For 6 crystals that contain copper we calculated the densities of states near the Fermi level with SCAN in VASP, and the results are in the table below. We relaxed the structures with PBEsol first and then ran the calculations on them. The mean atomic mass is not a calculated result. It follows directly from the formula.

| crystal | DOS within 0.2 eV of the Fermi level (states/eV per atom) | mean atomic mass (u) |
|---|---|---|
| Ta2Cu3 (P4/nmm) | 0.701 | 110.5 |
| AlFeCu3Pd3 (P-4m2) | 0.519 | 74.1 |
| TiCuSn2O6 (R3) | 0.387 | 44.5 |
| CuS (P4_2/mmc) | 0.380 | 47.8 |
| KCuF3 (cubic perovskite) | 0.347 | 31.9 |
| CuAg4AuSn4 (Pm) | 0.295 | 116.7 |

In this table the mean atomic mass and the density of states near the Fermi level do not seem to be related in any clear way. The density of states near the Fermi level ranges from 0.295 states/eV per atom for CuAg4AuSn4 up to 0.701 states/eV per atom for Ta2Cu3.